**Calculated minimum direct gaps for crystals that contain copper**

For 10 crystals that contain copper, I give the minimum direct gaps below. These are calculated values, obtained with LDA (VWN) as implemented in FLEUR. All calculations start from structures relaxed with r2SCAN. The mean atomic mass is not a calculated result. It follows directly from the formula.

```
crystal      structure  mean atomic mass (u)  minimum direct gap (eV)
CuAg2PS4           I-4                 54.81                    1.095
NbCu3S4          P-43m                 51.47                    2.083
Zn2GaCuS4        I-42m                 49.03                    1.157
Mg2AlCuTe4       I-42m                 81.19                    1.318
AlCuO2        P6_3/mmc                 30.63                    2.524
TaCuN2            R-3m                 68.13                    0.826
TaCu3S4          P-43m                 62.48                    2.321
ZnCu2SiSeS3         Cm                 49.46                    0.926
Al2CuAuS4          I-4                 55.34                    1.144
ZnCu2GeS4        I-42m                 49.17                    0.370
```

Across this table, knowing the mean atomic mass says little about the minimum direct gap. The crystals that contain zinc, 3 in number, average 0.818 eV in minimum direct gap, while the rest average 1.616 eV.